**Crystals of three elements compared by band gap and effective electron mass**

Using Quantum ESPRESSO at the PBEsol level, we computed the band gap and effective electron mass of 11 crystals of three elements. The table collects these results. Before the calculations, all structures were relaxed with a different method, PBE. The mean atomic mass is included for comparison. It is taken from the formula and does not depend on the calculations.

| crystal | band gap (eV) | electron mass (mₑ) | mean atomic mass (u) |
|---|---|---|---|
| YGa2N3 (P3m1) | 1.2 | 0.15 | 45.06 |
| GaInO3 (R3c) | 1.4 | 0.16 | 46.51 |
| Tl3Br2Cl (P-6m2) | 2.0 | 0.28 | 134.73 |
| Si5PbN8 (R-3m) | 0.8 | 0.29 | 32.83 |
| SiSnC2 (P3m1) | 1.2 | 0.37 | 42.70 |
| Si2GeN4 (Pm) | 3.5 | 0.41 | 26.40 |
| SnSiO4 (F-43m) | 2.8 | 0.47 | 35.13 |
| YScO3 (P6_3/mmc) | 3.2 | 0.51 | 36.37 |
| ScInF6 (P-3m1) | 3.6 | 0.60 | 34.22 |
| WPb2O5 (Pnma) | 1.7 | 0.77 | 84.78 |
| LaBO3 (P2_1/m) | 4.1 | 1.91 | 39.54 |

- In most cases, the crystal with the larger effective electron mass also has the larger band gap.
- WPb2O5 and Si2GeN4 go against this. The effective electron mass is larger for WPb2O5 (0.77 mₑ) than for Si2GeN4 (0.41 mₑ), whereas the band gap of WPb2O5, 1.7 eV, is smaller than that of Si2GeN4, 3.5 eV.
- One more exception: the effective electron mass is larger for Si5PbN8 (0.29 mₑ) than for GaInO3 (0.16 mₑ), but the band gap of Si5PbN8, 0.8 eV, is smaller than the 1.4 eV found for GaInO3.
- The effective electron mass ranges from 0.15 mₑ for YGa2N3 to 1.91 mₑ for LaBO3.